Outward shift of the neighbours and maximum shift of a host atom across point defects in crystals that contain gold

The table lists outward shift of the neighbours and maximum shift of a host atom for 8 point defects in crystals that contain gold. All values were calculated with EAM in LAMMPS.

\begin{tabular}{lrrrr}
\hline
crystal & crystal structure & defect & mean outward shift of neighbours (Å) & max. shift of a host atom (Å) \\
\hline
Ag3Au & P-6m2 & Au-on-Ag antisite (next to 12 Ag), cell of 36 atoms & 0.0 & 0.015 \\
AgAu & R-3m & Au-on-Ag antisite, cell of 32 atoms & 0.0 & 0.020 \\
AgAu3 & Cu3Au type & Au-on-Ag antisite, cell of 32 atoms & 0.0 & 0.010 \\
Au & fcc & Au vacancy, cell of 26 atoms & 0.0 & 0.007 \\
NiAu & R-3m & Au-on-Ni antisite, cell of 32 atoms & 0.0 & 0.060 \\
Cu3Au & P-6m2 & Au-on-Cu antisite (next to 12 Cu), cell of 36 atoms & 0.0 & 0.055 \\
Zr4CoAu & I422 & Zr-on-Co antisite, cell of 24 atoms & 0.1 & 0.123 \\
Au2Pb & I4\_1/amd & Pb-on-Au antisite, −0.8\% biaxial strain in the (001) plane, cell of 24 atoms & 0.2 & 0.180 \\
\hline
\end{tabular}

Sort the rows by outward shift of the neighbours, and the maximum shift of a host atom mostly rises along with it. The 3 crystals that contain silver have a mean maximum shift of a host atom of 0.015 Å. The others average 0.085 Å. The maximum shift of a host atom ranges from 0.007 Å for the Au vacancy in Au to 0.180 Å for the Pb-on-Au antisite in Au2Pb.